**Calculated Fermi velocity, lattice parameter a and density of crystals of the CsCl type that contain bismuth**

The calculations cover 6 crystals of the CsCl type that contain bismuth. They were run with PBE in VASP. The table collects the resulting Fermi velocity, lattice parameter a and density. The column for mean atomic mass comes from the chemical formula alone.

<table>
<tr><th>crystal</th><th>mean Fermi velocity (×10⁵ m/s)</th><th>mean atomic mass (u)</th><th>a (Å)</th><th>density (g/cm³)</th></tr>
<tr><td>SnBi</td><td>12.608</td><td>163.84</td><td>3.904</td><td>9.14</td></tr>
<tr><td>PbBi</td><td>11.019</td><td>208.09</td><td>3.999</td><td>10.80</td></tr>
<tr><td>DyBi</td><td>0.976</td><td>185.74</td><td>3.940</td><td>10.09</td></tr>
<tr><td>PdBi</td><td>9.932</td><td>157.70</td><td>3.513</td><td>12.08</td></tr>
<tr><td>LaBi</td><td>3.235</td><td>173.94</td><td>4.051</td><td>8.69</td></tr>
<tr><td>InBi</td><td>10.953</td><td>161.90</td><td>3.903</td><td>9.05</td></tr>
</table>

The largest lattice parameter a in the table is that of LaBi. The smallest is that of PdBi. Crystals with a larger lattice parameter a mostly have a higher mean atomic mass as well. This is a tendency, not a strict rule. Compare LaBi with PbBi. The lattice parameter a of LaBi is larger, 4.051 Å against 3.999 Å. But the mean atomic mass of LaBi is lower, 173.94 u against 208.09 u.